In the following table, 10 point defects in crystals that contain germanium are compared by their maximum shift of a host atom, outward shift of the neighbours and defect formation energy, as calculated with PBEsol in GPAW 26.7.0.

| crystal | crystal structure | defect | max. shift of a host atom (Å) | mean outward shift of neighbours (Å) | defect formation energy (eV) |
|---|---|---|---|---|---|
| SiGe4 | C2/m | Si vacancy, cell of 29 atoms | 0.56 | -0.36 | 2.68 |
| SiGe5 | Imm2 | Ge vacancy (next to 2 Ge and 2 Si), cell of 29 atoms | 0.44 | -0.38 | 2.97 |
| HfGe2 | Cmcm | Ge vacancy (6-fold site), cell of 29 atoms | 0.37 | -0.09 | 1.03 |
| Si7Ge5 | Cm | Si vacancy (site 2 of 7), cell of 35 atoms | 0.28 | -0.24 | 2.99 |
| Si4Ge3Sn2C3 | P3m1 | Sn-on-Si antisite (site 1 of 4), cell of 36 atoms | 0.18 | 0.18 | 0.92 |
| SiGeO4 | Cmmm | O vacancy (next to 2 Ge and 1 Si), cell of 23 atoms | 0.17 | -0.08 | 4.72 |
| TiNiGe | Pnma | Ti-on-Ge antisite, cell of 24 atoms | 0.11 | 0.02 | 2.92 |
| CaGaGe | P6_3/mmc | Ca vacancy (next to 6 Ge), cell of 35 atoms | 0.09 | -0.04 | 2.61 |
| Si2Ge3 | R-3m | Ge-on-Si antisite (next to 4 Ge), cell of 30 atoms | 0.04 | 0.04 | 0.01 |
| Si2Ge | Cm | Ge-on-Si antisite (site 2 of 8), cell of 24 atoms | 0.04 | 0.03 | -0.03 |

Among these crystals, the O vacancy in SiGeO4 shows the highest defect formation energy (4.72 eV), while the Ge-on-Si antisite in Si2Ge shows the lowest (-0.03 eV). There is a general tendency for the defect formation energy to be lower when the outward shift of the neighbours is larger. Against this tendency, the defect formation energy of the O vacancy in SiGeO4 is higher than that of the Si vacancy in SiGe4, 4.72 eV as opposed to 2.68 eV, even though the O vacancy in SiGeO4 has the larger outward shift of the neighbours of the two (-0.08 Å as opposed to -0.36 Å). All defects considered are neutral. Their energies are given for atoms exchanged with the pure elements.